The table below lists the density and band gap of 13 crystals of space group R-3m, which I calculated with PBE in VASP.

| crystal | density (g/cm³) | band gap (eV) |
|---|---|---|
| TiTa | 10.522 | 0.00 |
| Co2Ni3O5 | 6.674 | 0.00 |
| BaMgF4 | 4.256 | 5.15 |
| FeNi | 8.389 | 0.00 |
| SrSnSe2 | 5.039 | 1.08 |
| RbBiS2 | 5.054 | 1.35 |
| SrCN2 | 3.013 | 3.20 |
| Ti4WC5 | 7.068 | 0.00 |
| Li4ICl3 | 2.759 | 3.24 |
| Cu3Pt2 | 14.078 | 0.00 |
| Ta2VB6 | 9.954 | 0.00 |
| BaPbCl2F2 | 4.655 | 3.57 |
| Mg6ZnO7 | 3.965 | 3.33 |

The band gap and the density tended to move in opposite directions: where the band gap was larger, the density was mostly lower. One exception was BaMgF4: its band gap was larger than that of Li4ICl3 (5.15 eV against 3.24 eV), yet its density was higher (4.256 g/cm³ against 2.759 g/cm³). The comparison of BaPbCl2F2 with SrCN2 was one more case that did not follow the trend. The band gap was larger for BaPbCl2F2, at 3.57 eV compared with 3.20 eV for SrCN2, yet the density of BaPbCl2F2 was higher, at 4.655 g/cm³ compared with 3.013 g/cm³.

Band gaps calculated with PBE are usually smaller than measured ones. With PBE, volumes tend to come out a little larger than measured, which makes the densities slightly low.